Formation energy, mean nearest-neighbour distance and density of crystals that contain gold

Table of formation energy, mean nearest-neighbour distance and density for 11 crystals that contain gold. The calculations were done in GPAW with LDA. Mean atomic mass is worked out from the formula, not computed in the runs.

```
crystal       structure  formation energy (eV/atom)  mean nearest-neighbour distance (Å)  density (g/cm³)  mean atomic mass (u)
AgAuHgSiTe4         I-4                       -0.05                                 2.61             7.38                   130
Ga3In2AuAs6        P3m1                       -0.14                                 2.47             6.24                    90
InAu2            I4/mcm                       -0.16                                 2.77            14.19                   170
YInAgAu3            R3m                       -0.46                                 2.86            13.03                   150
LiAuPd2         Heusler                       -0.24                                 2.66            11.90                   104
CdAu2SnS4         I-42m                       -0.28                                 2.45             6.81                    94
HfInAu2         Heusler                       -0.49                                 2.87            15.62                   172
AuO2           fluorite                        0.24                                 2.21            11.43                    76
Au3Rh        Cu3Au type                        0.18                                 2.83            18.01                   173
CuAuSn2             R-3                       -0.15                                 2.60            10.41                   124
Co3Au3Sn2           R3m                        0.14                                 2.55            12.81                   126
```

Density and mean atomic mass tend to go up together here: where the density is higher, the mean atomic mass is mostly higher as well. Compare LiAuPd2 with AgAuHgSiTe4: density is 11.90 g/cm³ and 7.38 g/cm³, mean atomic mass is 104 u and 130 u. So LiAuPd2 has the higher density but the lower mean atomic mass.

For AgAuHgSiTe4, the heavier atoms are outweighed by a larger volume per atom: 29.4 Å³, compared with 14.5 Å³ for LiAuPd2. That is why AgAuHgSiTe4 is the less dense of the two. The density of Au3Rh is highest in the table at 18.01 g/cm³, while that of Ga3In2AuAs6 is lowest at 6.24 g/cm³.